My calculations with revPBE+D3 in SIESTA gave the lattice parameter a and formation energy of the 8 crystals of space group R3m shown in the table. I added the mean atomic mass for comparison. It is taken from the formula and is not an output of the calculations.

```
crystal      a (Å)  formation energy (eV/atom)  mean atomic mass (u)
CdHgS2       4.166                     -0.5052                    94
HgCdSe2      4.368                     -0.4009                   118
Bi2Sb2Se3S3  4.100                     -0.3927                    99
BiSb3S6      3.994                     -0.3715                    77
BiSb3Se6     4.140                     -0.3218                   105
BiSbTe2S     4.307                     -0.2223                   124
HgCdTe2      4.658                     -0.1980                   142
BiSb3Te6     4.388                     -0.1732                   134
```

Crystals with a higher formation energy mostly have a higher mean atomic mass as well, though this is a tendency and not a strict rule. For BiSb3S6 and HgCdSe2, the relation is reversed. The formation energy of BiSb3S6 is higher (-0.3715 eV/atom against -0.4009 eV/atom), but its mean atomic mass is lower (77 u against 118 u).